Data on crystals of three elements: Young's modulus and transverse speed of sound

Calculations with PBEsol in the unnamed plane-wave code provided the Young's modulus and transverse speed of sound for the 11 crystals of three elements in the following table. Unlike the other columns, the mean atomic mass follows from the formula alone and was not calculated.

```
crystal,structure,Young's modulus (GPa),mean atomic mass (u),transverse speed of sound (km/s)
Ta4NbP5,P-6m2,323.19,97.16,3.5
LaHfN2,R-3m,313.17,86.35,3.5
Nb2As3P,Cm,240.51,73.59,3.7
ZrMoSi,Fmmm,268.94,71.75,3.8
Rb3W2Cl9,P6_3/mmc,19.01,67.37,1.3
Ta2Al3C4,P6_3/mmc,378.22,54.54,4.3
Al6CuW,P4/mmm,76.96,51.16,2.2
Lu2Si2O7,C2/m,173.35,47.10,3.2
Y2AlN3,Immm,254.77,41.14,4.3
Al2AsP,Pmn2_1,108.34,39.96,3.7
Ca2ClF3,R3m,61.38,28.77,2.9
```

Among these crystals, the highest Young's modulus belongs to Ta2Al3C4, at 378.22 GPa, and the lowest to Rb3W2Cl9, at 19.01 GPa. Crystals with a higher transverse speed of sound mostly have a higher Young's modulus as well.

For Y2AlN3 and Ta4NbP5, the tendency is reversed. Although Y2AlN3 has the higher transverse speed of sound (4.3 km/s against 3.5 km/s), its Young's modulus of 254.77 GPa is lower than that of Ta4NbP5, 323.19 GPa. An exception of the same kind is Nb2As3P compared with LaHfN2. Here Nb2As3P has the higher transverse speed of sound (3.7 km/s against 3.5 km/s for LaHfN2), and its Young's modulus is nevertheless lower (240.51 GPa against 313.17 GPa).